Calculated work function, energy above the bulk and mean nearest-neighbour distance for 7 single layers are given in the table. The calculations used LDA as implemented in SIESTA.

| crystal | work function (eV) | energy above the bulk (J/m²) | mean nearest-neighbour distance (Å) |
|---|---|---|---|
| NbMoS4 | 6.28 | 0.355 | 2.408 |
| VMoS4 | 6.20 | 0.368 | 2.342 |
| GaCCl | 6.19 | 0.187 | 1.997 |
| TaMoS4 | 6.12 | 0.388 | 2.408 |
| TaSbSe4 | 5.71 | 0.363 | 2.609 |
| ZrSnTe2Se2 | 5.53 | 0.261 | 2.768 |
| ScPd5I2 | 4.55 | 0.348 | 2.713 |

The work function ranges from 4.55 eV for ScPd5I2 to 6.28 eV for NbMoS4. On the whole, the mean nearest-neighbour distance runs against the work function: where the work function is larger, the mean nearest-neighbour distance is usually smaller. One departure from the trend: NbMoS4 has a larger work function than GaCCl (6.28 eV versus 6.19 eV), while its mean nearest-neighbour distance is larger (2.408 Å versus 1.997 Å).